The table lists the electron affinity and band gap of 13 films with (010) faces that contain sulfur, all calculated with PBE in SIESTA. The crystal structures had been relaxed with PBEsol before these calculations.

| crystal | crystal structure | film | electron affinity (eV) | band gap (eV) |
|---|---|---|---|---|
| CuAsS(010) | Pnma | 5.6 Å | 3.863 | 0.958 |
| Zn2CdHgS4(010) | Cm | 3.9 Å | 3.179 | 2.827 |
| Zn2SeS(010) | Cm | 9.7 Å | 3.241 | 2.509 |
| MnSbS2Br(010) | C2/m | 3.8 Å | 4.224 | 1.144 |
| Zn5TeSe3S(010) | Imm2 | 8.0 Å | 3.294 | 1.869 |
| BaSrZn2S2O2(010) | Amm2 | 3.9 Å | 1.465 | 3.219 |
| SnS(010) | Pnma | 6.0 Å | 4.166 | 0.681 |
| BaCSNCl(010) | P2_1/m | 4.6 Å | 2.075 | 4.334 |
| Ge4Te2SeS(010) | Cm | 4.0 Å | 3.863 | 0.622 |
| Ga2S3(010) | Cc | 9.6 Å | 3.899 | 2.067 |
| Pb6SeS5(010) | C2/m | 12.6 Å | 3.304 | 1.002 |
| Cu2SnS3(010) | Cc | 17.2 Å | 4.680 | 0.189 |
| Si2P2S(010) | Cmc2_1 | 6.3 Å | 4.043 | 0.874 |

- Crystals with a larger electron affinity mostly had a smaller band gap.
- One counterexample was MnSbS2Br(010), whose electron affinity of 4.224 eV was larger than that of Ge4Te2SeS(010), at 3.863 eV. Its band gap, 1.144 eV, was nevertheless larger than the 0.622 eV found for Ge4Te2SeS(010).
- Another exception concerned Ga2S3(010) and Pb6SeS5(010). Although Ga2S3(010) had the larger electron affinity, at 3.899 eV against 3.304 eV, its band gap was larger, at 2.067 eV against 1.002 eV for Pb6SeS5(010).
- Averaged over the 4 crystals that contain zinc, the electron affinity was 2.795 eV. For the rest it was 3.791 eV.